Poisson's ratio, shear modulus and volume per atom of crystals of three elements

Consider the 9 crystals of three elements in the table below, whose Poisson's ratio, shear modulus and volume per atom have been obtained from MACE-MPA-0 calculations run in MACE 0.3.16.

```
crystal   structure  Poisson's ratio  shear modulus (GPa)  volume per atom (Å³)
AgPd2Sn     Heusler           0.4166                19.16                  17.3
FeCoPt         Imm2           0.3252                79.84                  13.2
Ni5PdGe3       Amm2           0.3656                47.66                  12.6
Sc2AlN3          Cm           0.3046                64.00                  12.4
TaNb3O8        Pmmm           0.3576                71.90                  12.2
B4AsP3        P-43m           0.2581               100.61                  12.2
GaFeCo2     Heusler           0.3025                95.35                  11.8
Ti3InO6          R3           0.3494                54.55                  11.3
Co3Ni3N2       P312           0.3445                66.00                   9.5
```

The shear modulus ranges from 19.16 GPa for AgPd2Sn up to 100.61 GPa for B4AsP3. If we order the crystals by shear modulus, the Poisson's ratio mostly decreases along the list, so a higher shear modulus tends to come with a lower Poisson's ratio. TaNb3O8 and Sc2AlN3 go against this tendency. TaNb3O8 has the higher shear modulus (71.90 GPa against 64.00 GPa), yet its Poisson's ratio is higher: 0.3576 against 0.3046.